## Calculated density, formation energy and volume per atom for crystals of three elements

Here are 12 crystals of three elements. For each one we give the density, formation energy and volume per atom, calculated with PBEsol in VASP 6.6.1.

```
crystal            density (g/cm³)  formation energy (eV/atom)  volume per atom (Å³)
Hf3TiN4 (P-6m2)               12.2                       -1.90                10.865
BaNiO3 (P6_3mc)                6.3                       -1.81                12.947
Mg5Co9P7 (P-6)                 5.6                       -0.66                12.169
Pd4Si3Ge (Pm)                  8.1                       -0.59                14.862
Ba2Si3Ge (P-1)                 4.7                       -0.42                25.495
MnGa4Ir3 (Im-3m)              14.1                       -0.31                13.434
NaZn4As3 (P4/mmm)              5.2                       -0.18                20.248
W2MoS9 (Cmmm)                  3.8                       -0.06                27.261
Fe3Co4Ni5 (P2/m)               9.1                       -0.04                10.554
CuSnP2 (I-42d)                 4.9                       -0.02                20.748
Na6BiN (P-6m2)                 3.1                        0.06                24.125
SiGe2C (Cm)                    4.5                        0.46                17.275
```

The volume per atom spans a range from 10.554 Å³ for Fe3Co4Ni5 to 27.261 Å³ for W2MoS9. In most cases a larger volume per atom goes with a lower density. Compare Pd4Si3Ge with Mg5Co9P7. The volume per atom is 14.862 Å³ for Pd4Si3Ge and 12.169 Å³ for Mg5Co9P7. By the tendency, you would expect the opposite of what we find: the density of Pd4Si3Ge is higher, 8.1 g/cm³ against 5.6 g/cm³. For Pd4Si3Ge, each atom takes up more space than in Mg5Co9P7. Still, Pd4Si3Ge comes out denser. This is because its mean atomic mass, 72.82 u, is higher than the 41.37 u of Mg5Co9P7. Density is mean atomic mass over volume per atom, so this settles it.